The table lists 10 films with (010) faces with their work function, surface energy and mean nearest-neighbour distance. We calculated these values with r2SCAN, using VASP.

```
crystal        crystal structure    film  work function (eV)  surface energy (J/m²)  mean nearest-neighbour distance (Å)
Al5Cu4Au(010)                 Cm   8.2 Å               4.800                   1.32                               2.4800
PdGe(010)                   Pnma   5.3 Å               4.520                   1.16                               2.4677
HfTiS4(010)                 Cmmm   4.2 Å               6.088                   0.77                               2.4295
PdPtSi2(010)              Pmn2_1  11.1 Å               4.904                   1.65                               2.4098
NiPtSiGe(010)             P2_1/m   7.1 Å               4.819                   1.57                               2.3096
Zr2Hf3N5(010)               Immm   4.5 Å               2.717                   1.63                               2.2124
Zr2NbCN2(010)               Imm2   9.0 Å               2.588                   1.54                               2.1790
ZrHf3N4(010)                C2/m   6.4 Å               3.319                   2.96                               2.1631
Ti2WMoC4(010)               C2/m   4.6 Å               4.243                   3.26                               2.0911
IrRuO4(010)                 Cmmm  12.6 Å               6.089                   1.57                               1.9450
```

In most cases, the crystals with a higher surface energy have a smaller mean nearest-neighbour distance. Compare PdPtSi2(010) with Zr2NbCN2(010). The surface energy is higher for PdPtSi2(010) (1.65 J/m² against 1.54 J/m²). The mean nearest-neighbour distance is larger for PdPtSi2(010) (2.4098 Å against 2.1790 Å).